This table gives densities of states near the Fermi level for 8 crystals that contain gold. The values are not measured. They were calculated with LDA (VWN), using FLEUR MaX-R8.1. Before these calculations, the structures had been relaxed with PBE, which is a different method. The mean atomic mass in the table is not a result of the calculations. It follows directly from the chemical formula.

| crystal | structure | DOS within 0.2 eV of the Fermi level (states/eV per atom) | mean atomic mass (u) |
|---|---|---|---|
| Li3AuI4 | I4/mmm | 0.09 | 91 |
| Ag3Au2PdSn2 | Pm | 0.30 | 133 |
| Ag2AuSn | Pmm2 | 0.28 | 133 |
| Cs2InAuI6 | P4/mmm | 0.12 | 134 |
| NaAu2 | cubic Laves | 0.24 | 139 |
| La2GaAgAu4 | R-3m | 0.52 | 155 |
| In2Au2Bi | P3m1 | 0.42 | 167 |
| InAu6Sn | P4/mmm | 0.34 | 177 |

As a rule of thumb for this table, the higher the density of states near the Fermi level, the higher the mean atomic mass. Not every pair of crystals follows it. The tendency does not hold for Ag3Au2PdSn2 and NaAu2. For Ag3Au2PdSn2, the density of states near the Fermi level is 0.30 states/eV per atom and the mean atomic mass is 133 u. For NaAu2, they are 0.24 states/eV per atom and 139 u. So Ag3Au2PdSn2 has the higher density of states near the Fermi level but the lower mean atomic mass. La2GaAgAu4 and InAu6Sn break the tendency too. The density of states near the Fermi level of La2GaAgAu4 is higher, at 0.52 states/eV per atom compared with 0.34 states/eV per atom for InAu6Sn, but its mean atomic mass is lower, at 155 u compared with 177 u. If we take the 3 crystals that contain silver, their average density of states near the Fermi level is 0.37 states/eV per atom. The remaining crystals average 0.24 states/eV per atom.